# Project table of crystals that contain oxygen with minimum direct gaps

We ran WC calculations in SIESTA on 7 crystals that contain oxygen and collected their minimum direct gaps in the table below. Keep in mind that the geometries were taken from a PBE relaxation done beforehand. Unlike the other columns, the mean atomic mass is simply worked out from the formula.

```
crystal             minimum direct gap (eV)  mean atomic mass (u)
LiNbO3 (R3c)                            3.4                 29.57
ZrTiO4 (Pmc2_1)                         2.9                 33.85
Zr3Ti2O10 (I4/mmm)                      1.4                 35.29
ZrHfTi2O8 (C2/m)                        2.0                 41.12
ZrTiPb2O6 (I4/m)                        2.2                 64.95
BiSbO4 (I4_1/a)                         2.2                 65.79
HfO2 (Pca2_1)                           4.4                 70.16
```

The minimum direct gap ranges from 1.4 eV for Zr3Ti2O10 up to 4.4 eV for HfO2. In this table, the minimum direct gap and the mean atomic mass show no clear relation to each other. The mean minimum direct gap is 2.1 eV among the 4 crystals that contain zirconium and 3.3 eV among the rest.